## Results for gallium-doped crystals that contain germanium: substitution energy, distance to the site's neighbours, density of states near the Fermi level and change in volume per atom

The table below lists the substitution energy, distance to the site's neighbours, density of states near the Fermi level and change in volume per atom of 12 gallium-doped crystals that contain germanium, calculated with PBE in VASP.

| crystal | crystal structure | defect | substitution energy (eV) | mean distance to neighbours (Å) | DOS within 0.4 eV of the Fermi level (states/eV per atom) | change in volume (%) |
|---|---|---|---|---|---|---|
| Si3GeC2 | I-4m2 | Ga-doped, cell of 30 atoms | −0.08 | 2.090 | 0.2 | 1.18 |
| Pt4SiGe | C2/m | Ga-doped, cell of 24 atoms | 0.63 | 2.559 | 0.3 | 0.72 |
| Si2GeC | P3m1 | Ga-doped, cell of 36 atoms | −1.19 | 2.226 | 0.2 | 0.56 |
| Si5Ge3C2 | R3m | Ga-doped, cell of 30 atoms | 0.10 | 2.362 | 0.2 | 0.26 |
| V6OsGe | Pm-3 | Ga-doped, cell of 32 atoms | 0.39 | 2.686 | 0.9 | 0.09 |
| Pd4SiGe | P-6 | Ga-doped, cell of 36 atoms | −0.29 | 2.627 | 0.3 | 0.05 |
| W2MoSi4Ge2 | Cm | Ga-doped, cell of 27 atoms | −0.15 | 2.688 | 0.2 | 0.03 |
| Ta5Ge3 | I4/mcm | Ga-doped, cell of 32 atoms | −0.03 | 2.664 | 0.3 | 0.02 |
| Pt2Ge | P-62m | Ga-doped, cell of 27 atoms | −0.32 | 2.614 | 0.3 | −0.05 |
| Ti4Si3Ge | Fmmm | Ga-doped, cell of 32 atoms | −0.03 | 2.764 | 0.6 | −0.12 |
| WGe2 | I4/mmm | Ga-doped, cell of 27 atoms | −0.22 | 2.749 | 0.3 | −0.12 |
| BaAlGe | P-6m2 | Ga-doped, +2.25% biaxial strain in the (0001) plane, cell of 24 atoms | −0.18 | 2.600 | 0.6 | −0.17 |

The largest change in volume per atom here is that of Ga-doped Si3GeC2, 1.18 %, and the smallest is found for Ga-doped BaAlGe, −0.17 %. On the whole, the distance to the site's neighbours is smaller where the change in volume per atom is larger. Ga-doped W2MoSi4Ge2 and Ga-doped BaAlGe go against this tendency. The change in volume per atom is larger for Ga-doped W2MoSi4Ge2 (0.03 %) than for Ga-doped BaAlGe (−0.17 %), whereas the distance to the site's neighbours of Ga-doped W2MoSi4Ge2, 2.688 Å, is larger than that of Ga-doped BaAlGe, 2.600 Å. Averaged over the 3 crystals that contain carbon, the change in volume per atom is 0.67 %. The remaining crystals average 0.05 %. We treat the defects as neutral and give their energies for exchange of atoms with the pure elements.